**Change in volume per atom and density of states near the Fermi level of point defects in crystals that contain indium**

We used VASP with PBEsol to calculate the change in volume per atom and density of states near the Fermi level of 16 point defects in crystals that contain indium, and the table summarizes what came out.

```
crystal     crystal structure                                           defect  change in volume (%)  DOS within 0.4 eV of the Fermi level (states/eV per atom)
InN                 rock salt                        S-doped, cell of 32 atoms                  4.38                                                       0.05
In2SbP                    R3m                        S-doped, cell of 28 atoms                 -1.33                                                       0.12
GaIn2SbAs2               P3m1                       Sn-doped, cell of 24 atoms                  1.28                                                       0.15
In3Bi2Sb                 P3m1                                         8.33% Ge                 -0.62                                                       0.16
In4Sb3N                 P-4m2                                         6.25% Cd                 -0.36                                                       0.23
In7Pt3                  Im-3m                                         3.57% Hg                 -0.09                                                       0.26
InAg                       Pm                                           10% Cd                  3.00                                                       0.32
InBi                   P4/nmm                                           25% Ge                 -2.28                                                       0.38
In2Hg                  I4/mmm                                           25% Cd                 -3.21                                                       0.39
InAs                     R-3m  25% Sn, +0.8% biaxial strain in the (111) plane                  0.50                                                       0.46
Ti2InC               P6_3/mmc                                           25% Ag                 -1.58                                                       0.49
Ti2InN               P6_3/mmc                       Zn-doped, cell of 32 atoms                 -1.05                                                       0.49
La4InTe3               I4/mmm                       Pb-doped, cell of 32 atoms                  0.18                                                       0.50
Ca2Mg3In                 R-3m                       Sn-doped, cell of 24 atoms                 -0.76                                                       0.58
Lu2InPd2               P4/mbm                                           25% Cu                 -1.21                                                       0.59
InSnO4                  I-4m2                       Pb-doped, cell of 30 atoms                  1.59                                                       1.10
```

No consistent trend links the density of states near the Fermi level to the change in volume per atom in these data.